17 crystals of space group P-4m2 were calculated with PBEsol in PySCF. The table gives their band gaps. All geometries come from a prior relaxation with PBE. Unlike the other columns, mean atomic mass follows directly from the formula.

\begin{tabular}{lrr}
\hline
crystal & mean atomic mass (u) & band gap (eV) \\
\hline
LuTaO4 & 70.0 & 1.985 \\
Cu2IN & 67.0 & 0.000 \\
Li2CrTe2 & 64.2 & 0.000 \\
GaAlAs2 & 61.6 & 0.717 \\
CdZnS2 & 60.5 & 1.170 \\
AlInP2 & 50.9 & 1.485 \\
Si3Sn & 50.7 & 0.251 \\
LaNbO4 & 49.3 & 1.291 \\
Cu2NCl & 44.1 & 0.000 \\
AlInAs2N4 & 43.5 & 0.000 \\
ZrNbO4 & 41.4 & 0.000 \\
YNbO4 & 41.0 & 1.599 \\
Si3Ge & 39.2 & 0.376 \\
Si2GeC & 35.2 & 0.000 \\
ScNbO4 & 33.6 & 1.793 \\
AlInB2N4 & 27.4 & 1.729 \\
Si3C & 24.1 & 0.000 \\
\hline
\end{tabular}

Going down the group gives a band gap that drops at each step: ScNbO4 1.793 eV, YNbO4 1.599 eV, LaNbO4 1.291 eV. In this set, band gap shows no clear dependence on mean atomic mass.